**Calculated bulk modulus and minimum optical phonon frequency for crystals of space group P-62m**

For 7 crystals of space group P-62m, the bulk modulus and minimum optical phonon frequency were calculated at the PBEsol level using Quantum ESPRESSO 7.5. The results are collected in the following table.

\begin{tabular}{lrr}
\hline
crystal & bulk modulus (GPa) & min. optical phonon at Γ (cm⁻¹) \\
\hline
CaLiP & 53.1 & 149.8 \\
TiNiSi & 187.9 & 138.6 \\
NaCaP & 45.5 & 129.6 \\
TiPdSi & 182.3 & 106.0 \\
Al2Ir & 183.3 & 95.6 \\
BaNaP & 36.5 & 67.7 \\
Al2Pd & 131.3 & 30.0 \\
\hline
\end{tabular}

Knowing the minimum optical phonon frequency of a crystal in this table says little about its bulk modulus. At one end of the minimum optical phonon frequency range stands CaLiP with 149.8 cm⁻¹. At the other end stands Al2Pd with 30.0 cm⁻¹.